**Calculated electron affinity and minimum direct gap of sheets that contain tellurium**

Below are 6 sheets that contain tellurium. For each, electron affinity and minimum direct gap were calculated with optB86b-vdW, using VASP. The crystal structures were relaxed beforehand with r2SCAN+D3(BJ), a different method.

| crystal | form | electron affinity (eV) | minimum direct gap (eV) |
|---|---|---|---|
| As2Te3 | 2 layers | 4.354 | 0.65 |
| GaTe | 2 layers | 4.047 | 1.33 |
| AsPTe3 | single layer | 4.237 | 0.73 |
| TiGeTe6 | single layer | 4.538 | 0.45 |
| Sn4TeSe4S3 | 2 layers | 5.440 | 0.65 |
| BiSbTe3 | single layer | 4.517 | 1.03 |

Sorted by electron affinity, the crystals show a mostly falling minimum direct gap. A crystal with a larger electron affinity usually has a smaller minimum direct gap. Sn4TeSe4S3 does not follow this. Its electron affinity is larger than that of TiGeTe6, 5.440 eV against 4.538 eV. Yet its minimum direct gap is larger: 0.65 eV against 0.45 eV.